Calculated values: surface energy and mean nearest-neighbour distance of films with (100) faces that contain arsenic

Below, 18 films with (100) faces that contain arsenic with their surface energy and mean nearest-neighbour distance, each value calculated at the PET-OMat-S level in UPET 0.3.1.

```
crystal           crystal structure    film  surface energy (J/m²)  mean nearest-neighbour distance (Å)
NbAs(100)                    I4_1md   5.2 Å                    2.2                               2.5912
TaAs(100)                    I4_1md   3.5 Å                    1.7                               2.5586
FeMoAs2(100)                 Pmn2_1   6.7 Å                    1.3                               2.4026
TaAsP(100)                     C2/m  11.9 Å                    1.3                               2.5647
Mn2As(100)                   P4/nmm   3.6 Å                    1.3                               2.4781
WAs2(100)                      C2/m   4.0 Å                    1.1                               2.5468
LiFeAs(100)                  P4/nmm   3.8 Å                    1.0                               2.4339
Sr2LaTaAs4(100)                C2/m  14.3 Å                    0.9                               2.8025
BaFe2As2(100)                I4/mmm   5.9 Å                    0.9                               2.5110
Al3Ga2As3P2(100)               Imm2   8.0 Å                    0.7                               2.3893
AlInAsP(100)                 Pmn2_1   6.1 Å                    0.7                               2.4311
Ga3As2P(100)                   Imm2   5.9 Å                    0.6                               2.4089
SrAg2As2(100)                P4/nmm   6.6 Å                    0.6                               2.7763
AlInAs2(100)                 Pmn2_1   6.2 Å                    0.6                               2.5139
AlInBAs3(100)                  Imm2   5.7 Å                    0.6                               2.3260
Al2GaAs3(100)                 I-4m2   4.0 Å                    0.5                               2.4233
In3SbAs2(100)                 I-4m2   8.8 Å                    0.4                               2.7029
NbMoAs4(100)                   C2/m   8.4 Å                    0.2                               2.7071
```

I see no consistent connection between surface energy and mean nearest-neighbour distance in these data.